## Density of states near the Fermi level and degree of spin polarisation near the Fermi level of crystals of two elements

For 16 crystals of two elements, density of states near the Fermi level and degree of spin polarisation near the Fermi level were computed at the PBE level with VASP, as listed below. The mean atomic mass is not a calculated result. It follows from the formula.

```json
[
  {"crystal": "FeSi2", "structure": "fluorite", "mean atomic mass (u)": 37.3, "DOS within 0.2 eV of the Fermi level (states/eV per atom)": 0.840, "degree of spin polarisation (%)": 5},
  {"crystal": "Mn3Al", "structure": "Fm-3m", "mean atomic mass (u)": 47.9, "DOS within 0.2 eV of the Fermi level (states/eV per atom)": 1.344, "degree of spin polarisation (%)": 19},
  {"crystal": "Fe3Ni2", "structure": "Fmmm", "mean atomic mass (u)": 57.0, "DOS within 0.2 eV of the Fermi level (states/eV per atom)": 0.924, "degree of spin polarisation (%)": 40},
  {"crystal": "MnCo3", "structure": "Pmmm", "mean atomic mass (u)": 57.9, "DOS within 0.2 eV of the Fermi level (states/eV per atom)": 1.558, "degree of spin polarisation (%)": 0},
  {"crystal": "Ni7Cu", "structure": "Fm-3m", "mean atomic mass (u)": 59.3, "DOS within 0.2 eV of the Fermi level (states/eV per atom)": 1.416, "degree of spin polarisation (%)": 75},
  {"crystal": "Ti3Mo", "structure": "Fm-3m", "mean atomic mass (u)": 59.9, "DOS within 0.2 eV of the Fermi level (states/eV per atom)": 1.736, "degree of spin polarisation (%)": 12},
  {"crystal": "CoCu3", "structure": "P-6m2", "mean atomic mass (u)": 62.4, "DOS within 0.2 eV of the Fermi level (states/eV per atom)": 0.640, "degree of spin polarisation (%)": 48},
  {"crystal": "YFe2", "structure": "cubic Laves", "mean atomic mass (u)": 66.9, "DOS within 0.2 eV of the Fermi level (states/eV per atom)": 1.084, "degree of spin polarisation (%)": 14},
  {"crystal": "Ni3Ru", "structure": "R-3m", "mean atomic mass (u)": 69.3, "DOS within 0.2 eV of the Fermi level (states/eV per atom)": 1.705, "degree of spin polarisation (%)": 34},
  {"crystal": "Co3Ag", "structure": "I4/mmm", "mean atomic mass (u)": 71.2, "DOS within 0.2 eV of the Fermi level (states/eV per atom)": 1.336, "degree of spin polarisation (%)": 78},
  {"crystal": "GdZn3", "structure": "Pmmm", "mean atomic mass (u)": 88.3, "DOS within 0.2 eV of the Fermi level (states/eV per atom)": 0.821, "degree of spin polarisation (%)": 14},
  {"crystal": "CoAg3", "structure": "Pmm2", "mean atomic mass (u)": 95.6, "DOS within 0.2 eV of the Fermi level (states/eV per atom)": 1.028, "degree of spin polarisation (%)": 73},
  {"crystal": "CoAg3", "structure": "R-3m", "mean atomic mass (u)": 95.6, "DOS within 0.2 eV of the Fermi level (states/eV per atom)": 0.710, "degree of spin polarisation (%)": 60},
  {"crystal": "TmSc", "structure": "WC type", "mean atomic mass (u)": 106.9, "DOS within 0.2 eV of the Fermi level (states/eV per atom)": 3.790, "degree of spin polarisation (%)": 68},
  {"crystal": "CoIr", "structure": "C2/m", "mean atomic mass (u)": 125.6, "DOS within 0.2 eV of the Fermi level (states/eV per atom)": 1.267, "degree of spin polarisation (%)": 1},
  {"crystal": "Ag3Ir", "structure": "Pnnm", "mean atomic mass (u)": 129.0, "DOS within 0.2 eV of the Fermi level (states/eV per atom)": 0.564, "degree of spin polarisation (%)": 8}
]
```

Sorting by mean atomic mass gives no recognizable pattern in degree of spin polarisation near the Fermi level. Ni7Cu: mean atomic mass 59.3 u, degree of spin polarisation near the Fermi level 75 %. Ti3Mo: mean atomic mass 59.9 u, degree of spin polarisation near the Fermi level 12 %. Close in mean atomic mass, far apart in degree of spin polarisation near the Fermi level.